Crystals that contain nickel: mean nearest-neighbour distance, Debye temperature and Young's modulus

Listed below are the mean nearest-neighbour distance, Debye temperature and Young's modulus of 8 crystals that contain nickel. All values were calculated with PET-OMat-S using UPET 0.3.1.

```
crystal,structure,mean nearest-neighbour distance (Å),elastic Debye temperature (K),Young's modulus (GPa)
NiHg2,P4/mmm,2.7139,188,78.12
NiPt3As8,R-3,2.4528,341,176.94
NiIr,P4/mmm,2.6002,392,322.18
NbAlNiCu,P4mm,2.5486,421,176.91
TaNi6Si3Ge3,P-6m2,2.4324,425,193.98
ZnCdNi4O8,I-4,1.9485,425,125.81
MnNi3,Cu3Au type,2.5148,482,232.04
MgSc4NiO8,F-43m,2.0703,595,167.56
```

Crystals with a larger mean nearest-neighbour distance tend to have a lower Debye temperature. An exception is NbAlNiCu: its mean nearest-neighbour distance is larger than that of NiPt3As8 (2.5486 Å against 2.4528 Å), yet its Debye temperature is higher (421 K against 341 K). A Debye temperature of 595 K is calculated for MgSc4NiO8, the highest value in the table. The lowest, 188 K, belongs to NiHg2.